# Crystals of space group Amm2 that contain hydrogen: calculated lattice parameter b and lattice parameter a

For this exercise we took 6 crystals of space group Amm2 that contain hydrogen and calculated their lattice parameter b and lattice parameter a with LDA, using the unnamed plane-wave code. The results are in the table.

| crystal | b (Å) | a (Å) |
|---|---|---|
| YTi2CoH6 | 3.562 | 4.264 |
| YFe2CoH6 | 3.363 | 4.292 |
| YV2CoH6 | 3.309 | 4.408 |
| ErV2CoH6 | 3.270 | 4.435 |
| V2InCoH6 | 3.168 | 4.466 |
| ScV2CoH6 | 3.118 | 4.346 |

The lattice parameter a was largest for V2InCoH6 at 4.466 Å and smallest for YTi2CoH6 at 4.264 Å. The lattice parameter a and the lattice parameter b tended to move in opposite directions. Crystals whose lattice parameter a was larger mostly had a lattice parameter b that was smaller.

The trend breaks for ErV2CoH6 and ScV2CoH6. Although the lattice parameter a of ErV2CoH6 is larger (4.435 Å, compared with 4.346 Å for ScV2CoH6), the lattice parameter b of ErV2CoH6 is larger (3.270 Å, compared with 3.118 Å). Averaged over the 3 crystals that contain yttrium, the lattice parameter a was 4.321 Å. Averaged over the others, it was 4.416 Å.